Minimum optical phonon frequency, volume per atom and maximum zone-centre phonon frequency without LO shift for a set of crystals that contain phosphorus

Calculations with SevenNet-0 in SevenNet were carried out for 17 crystals that contain phosphorus, and the resulting minimum optical phonon frequency, volume per atom and maximum zone-centre phonon frequency without LO shift are collected in the table.

| crystal | min. optical phonon at Γ (cm⁻¹) | volume per atom (Å³) | max. phonon at Γ, no LO shift (cm⁻¹) |
|---|---|---|---|
| Sc2P3H3O9 (P6_3/m) | 72.8 | 14.514 | 2400.3 |
| Ba3AlPO7 (P6_3mc) | -63.8 | 18.363 | 1055.0 |
| Ca3SbPO8 (R3m) | -192.3 | 13.553 | 960.4 |
| B2PN (I-42d) | 326.5 | 8.409 | 904.0 |
| NaLiP2F12 (R-3m) | -43.5 | 13.800 | 853.5 |
| B6Sb2AsP3 (Pm) | 82.1 | 14.270 | 673.5 |
| Al6SbAsP4 (Cm) | 65.2 | 22.391 | 414.6 |
| FeCo2MoP2 (P-62m) | 37.7 | 11.626 | 406.3 |
| Al6AsP5 (R3) | 102.4 | 21.262 | 392.9 |
| AlIn4AsP4 (Cm) | 54.0 | 25.685 | 386.5 |
| Au2PbAsP (Amm2) | -39.5 | 23.984 | 367.5 |
| Co2As2PCl (P2_1) | 81.7 | 14.992 | 356.2 |
| In5AsP4 (Imm2) | 54.9 | 26.908 | 326.4 |
| Ga2In3As2P3 (R3m) | 38.1 | 25.326 | 318.2 |
| In6AsP5 (P-4m2) | 39.5 | 26.870 | 307.3 |
| In3Sb2P (I-4m2) | 40.9 | 32.967 | 260.6 |
| CaIn2SbP (P6_3mc) | 20.9 | 29.267 | 204.5 |

A higher maximum zone-centre phonon frequency without LO shift mostly goes together with a smaller volume per atom in this table. An exception is found for Ba3AlPO7 and FeCo2MoP2: Ba3AlPO7 has the higher maximum zone-centre phonon frequency without LO shift of the two (1055.0 cm⁻¹ against 406.3 cm⁻¹), yet its volume per atom is larger (18.363 Å³ against 11.626 Å³). This is also observed for Sc2P3H3O9 and B2PN. Here, Sc2P3H3O9 is found to have the higher maximum zone-centre phonon frequency without LO shift of the two (2400.3 cm⁻¹, against 904.0 cm⁻¹ for B2PN), but a volume per atom of 14.514 Å³, which is larger than the 8.409 Å³ of B2PN. A mean volume per atom of 27.837 Å³ is obtained for the 6 crystals that contain indium, compared with 16.106 Å³ for the others. The largest volume per atom in the table is found for In3Sb2P (32.967 Å³), and the smallest volume per atom for B2PN (8.409 Å³). A negative entry among the phonon frequencies should be read as an imaginary frequency, which means that the structure is unstable in this form.